Computed mean nearest-neighbour distance and shear modulus of crystals of three elements

This table gives calculated values of the mean nearest-neighbour distance and shear modulus for 8 crystals of three elements. The calculations used RPBE and were carried out in the unnamed plane-wave code. The mean atomic mass given in the table is not a result of the calculations. It follows directly from the chemical formula.

```
crystal	structure	mean atomic mass (u)	mean nearest-neighbour distance (Å)	shear modulus (GPa)
CdHg2Te3	P3m1	149	2.92	12
CdHg2Se3	P3m1	125	2.74	14
Mg3GaP	Pm-3m	35	2.67	18
CdHg2S3	P3m1	102	2.62	16
Al2NiRu	P4/mmm	53	2.58	97
Mg3GaC	Pm-3m	31	2.41	39
Mg3GaN	Pm-3m	31	2.35	49
ZrTiH2	Pmmm	35	1.94	30
```

In general, the mean nearest-neighbour distance tends to be smaller where the shear modulus is higher. A counterexample is provided by Al2NiRu and ZrTiH2. With a shear modulus of 97 GPa, Al2NiRu exceeds the 30 GPa of ZrTiH2 in this respect, yet its mean nearest-neighbour distance is larger: 2.58 Å, as opposed to 1.94 Å for ZrTiH2. Descending one group of the periodic table in a single element gives the series CdHg2S3 16 GPa, CdHg2Se3 14 GPa, CdHg2Te3 12 GPa, along which the shear modulus decreases throughout.